Films with (111) faces that contain silver: density of states near the Fermi level and mean nearest-neighbour distance

Here are 9 films with (111) faces that contain silver, each with its density of states near the Fermi level and mean nearest-neighbour distance as calculated with PBEsol in VASP.

| crystal | crystal structure | film | DOS within 0.2 eV of the Fermi level (states/eV per atom) | mean nearest-neighbour distance (Å) |
|---|---|---|---|---|
| MgAg3(111) | Cu3Au type | 4.7 Å | 0.38 | 2.87 |
| Ag(111) | fcc | 7.0 Å | 0.30 | 2.85 |
| Al3Ag(111) | Cu3Au type | 7.0 Å | 0.38 | 2.85 |
| ZnAg3(111) | Cu3Au type | 11.5 Å | 0.31 | 2.82 |
| AgPt3(111) | Cu3Au type | 9.1 Å | 0.86 | 2.75 |
| AgW3(111) | Cu3Au type | 9.2 Å | 0.94 | 2.71 |
| FeAg(111) | – | 9 Å, Fe at the surface | 1.38 | 2.70 |
| Nb7Ag2(111) | – | 8 Å, Ag at the surface | 1.00 | 2.70 |
| CoAg(111) | – | 8 Å, Ag at the surface | 0.45 | 2.41 |

FeAg(111) has the highest density of states near the Fermi level in the table, at 1.38 states/eV per atom. Ag(111) has the lowest density of states near the Fermi level, at 0.30 states/eV per atom. Ordering the crystals by rising density of states near the Fermi level puts them roughly in order of falling mean nearest-neighbour distance. AgW3(111) and CoAg(111) go against this. AgW3(111) has the higher density of states near the Fermi level (0.94 states/eV per atom against 0.45 states/eV per atom), yet its mean nearest-neighbour distance is larger (2.71 Å against 2.41 Å).